We report the band gap, volume per atom and density of 12 crystals of space group I-42m. The values were obtained from PBEsol calculations in VASP. The calculations do not provide the mean atomic mass. It is obtained from the formula of each crystal.

```
crystal	band gap (eV)	mean atomic mass (u)	volume per atom (Å³)	density (g/cm³)
Ga3InSb4	0.00	101.38	30.00	5.61
CdAg2GeSe4	0.00	89.58	25.75	5.78
Cd2GeSnAs4	0.00	89.48	26.57	5.59
MnAg2GeSe4	0.00	82.40	20.64	6.63
CdCu2GeSe4	0.00	78.50	22.71	5.74
ZrZnCu2Se4	0.78	74.95	22.55	5.52
SrCaPb2S6	0.00	73.45	26.69	4.57
MgAg2SiSe4	0.71	73.00	24.59	4.93
Zr2HfNbO8	0.00	48.49	10.89	7.39
KYSn2O6	1.68	46.14	12.79	5.99
Zr2GeSnO8	2.48	41.81	10.88	6.38
ZrNb3O8	0.00	41.49	10.59	6.51
```

Across the table, the density spans from 4.57 g/cm³ for SrCaPb2S6 up to 7.39 g/cm³ for Zr2HfNbO8. There is a tendency for the volume per atom to be smaller where the density is higher. Ga3InSb4 and MgAg2SiSe4 run against this tendency. Ga3InSb4 has the higher density of the two (5.61 g/cm³ against 4.93 g/cm³), yet its volume per atom is larger (30.00 Å³ against 24.59 Å³). Ga3InSb4 has the larger volume per atom, yet it is the denser of the two. Its atoms are heavier on average, with a mean atomic mass of 101.38 u against 73.00 u for MgAg2SiSe4. Since density is the mean atomic mass divided by the volume per atom, this accounts for the difference. The comparison of CdAg2GeSe4 with ZrZnCu2Se4 also departs from the tendency. The density is 5.78 g/cm³ for CdAg2GeSe4 and 5.52 g/cm³ for ZrZnCu2Se4, so it is higher for CdAg2GeSe4. The volume per atom of CdAg2GeSe4, 25.75 Å³, is nonetheless larger than the 22.55 Å³ obtained for ZrZnCu2Se4. CdAg2GeSe4 is denser than ZrZnCu2Se4 despite a larger volume per atom. Its mean atomic mass is 89.58 u, whereas that of ZrZnCu2Se4 is 74.95 u. Density is the ratio of mean atomic mass to volume per atom. The greater mass of CdAg2GeSe4 therefore explains its higher density. For the 4 crystals that contain oxygen, the mean density is 6.57 g/cm³. The remaining crystals average 5.55 g/cm³.